All mean nearest-neighbour distance and density values for the 10 crystals of three elements below were calculated in Quantum ESPRESSO at the PBEsol level.

```
crystal            mean nearest-neighbour distance (Å)  density (g/cm³)
Na2BeO2 (I4/mmm)                                  1.80             2.24
Mg2TeS (Pmn2_1)                                   2.53             3.17
Mg2SiO4 (Pbam)                                    1.87             3.77
Cu2HgCl4 (I-42m)                                  2.32             4.78
ZnSiSb2 (R3m)                                     2.57             5.16
GaIn3As4 (P3m1)                                   2.57             5.52
CaTi2Pb2 (P4/nmm)                                 2.91             7.27
NbInN2 (P4/mmm)                                   2.22             8.39
HfSiGe (C2/c)                                     2.66             9.38
NiPt2Ru (P4/mmm)                                  2.67            16.92
```

The density is highest for NiPt2Ru, at 16.92 g/cm³, and lowest for Na2BeO2, at 2.24 g/cm³. In general, a higher density goes along with a larger mean nearest-neighbour distance in this set. The tendency does not hold for every pair. NbInN2 has the higher density (8.39 g/cm³ against 5.16 g/cm³ for ZnSiSb2), yet its mean nearest-neighbour distance of 2.22 Å is smaller than that of ZnSiSb2, at 2.57 Å.